# Density of states near the Fermi level, maximum atomic spin moment and degree of spin polarisation near the Fermi level for a set of crystals that contain ruthenium

Please find below the density of states near the Fermi level, maximum atomic spin moment and degree of spin polarisation near the Fermi level of 15 crystals that contain ruthenium, which I calculated with r2SCAN in the unnamed code. Before these calculations, the structures were relaxed with PBEsol. I should add that the mean atomic mass comes from the formula, not from the calculations.

```
crystal                    DOS within 0.2 eV of the Fermi level (states/eV per atom)  mean atomic mass (u)  max. spin moment of an atom (μB)  degree of spin polarisation (%)
CaRuO3 (cubic perovskite)                                                      0.212                    38                             1.135                               75
SrCdRuO4 (I4mm)                                                                0.222                    52                             1.031                               35
SrRuO3 (I4/mcm)                                                                0.241                    47                             1.113                               94
Mn3PtRu2Sb3 (P3m1)                                                             0.611                   103                             3.871                               12
Mn2CoRuGe2 (P-6m2)                                                             0.559                    69                             3.419                                4
Al2RuBiO6 (R3)                                                                 0.378                    46                             0.580                              100
Sr2NbRuO6 (I4/m)                                                               0.295                    47                             0.624                              100
BaRuO3 (cubic perovskite)                                                      0.255                    57                             1.174                               52
Co3RuSi4 (R3)                                                                  0.377                    49                             0.433                               61
Sr2HfRuO6 (I4/m)                                                               0.268                    55                             1.122                              100
BaCaRu2O6 (P4/mmm)                                                             0.235                    48                             1.106                               69
SrCaRu2O6 (I-42m)                                                              0.265                    43                             1.111                               98
CrRu3Si4 (R3)                                                                  0.309                    58                             1.812                               65
GaRu6Sn (P-6m2)                                                                0.914                    99                             0.748                               16
Ti4NiRu5 (P4/mmm)                                                              0.475                    76                             1.014                               16
```

The degree of spin polarisation near the Fermi level and the mean atomic mass tend to move in opposite directions: crystals with a higher degree of spin polarisation near the Fermi level mostly show a lower mean atomic mass. This does not hold for Sr2HfRuO6 and CaRuO3. The degree of spin polarisation near the Fermi level of Sr2HfRuO6 is higher, at 100 % against 75 %, but its mean atomic mass is higher, at 55 u against 38 u. The tendency does not hold for CrRu3Si4 and SrCdRuO4 either. Of these two, CrRu3Si4 has the higher degree of spin polarisation near the Fermi level (65 % versus 35 %), and yet its mean atomic mass of 58 u is higher than that of SrCdRuO4, which is 52 u. The 9 crystals that contain oxygen have a mean degree of spin polarisation near the Fermi level of 80 %, the others one of 29 %.